### Calculated values: volume per atom, formation energy and shear modulus of crystals of space group Cmmm

Calculation setup: PET-OMAD-S, code UPET 0.3.1. The table gives volume per atom, formation energy and shear modulus for 8 crystals of space group Cmmm.

```
crystal,volume per atom (Å³),formation energy (eV/atom),shear modulus (GPa)
K6ICl5,32.8,-1.89,9
Cu2AuPdSn2,17.0,-0.20,24
TaWAs4,16.1,-0.03,77
Li7Ge2,14.8,-0.34,24
Al6CuRu5,13.1,-0.63,101
ZrNb7N8,10.6,-1.28,142
HfNb7N8,10.6,-1.28,136
TiNb7N8,10.4,-1.28,134
```

Of all entries, ZrNb7N8 has the highest shear modulus, at 142 GPa. K6ICl5 has the lowest, at 9 GPa. In most cases, the crystal with the higher shear modulus has the smaller volume per atom. ZrNb7N8 and TiNb7N8 do not fit the tendency. The shear modulus of ZrNb7N8 is higher (142 GPa against 134 GPa), while its volume per atom is larger (10.6 Å³ against 10.4 Å³). The 3 crystals that contain niobium have a mean shear modulus of 137 GPa, the rest a mean of 47 GPa.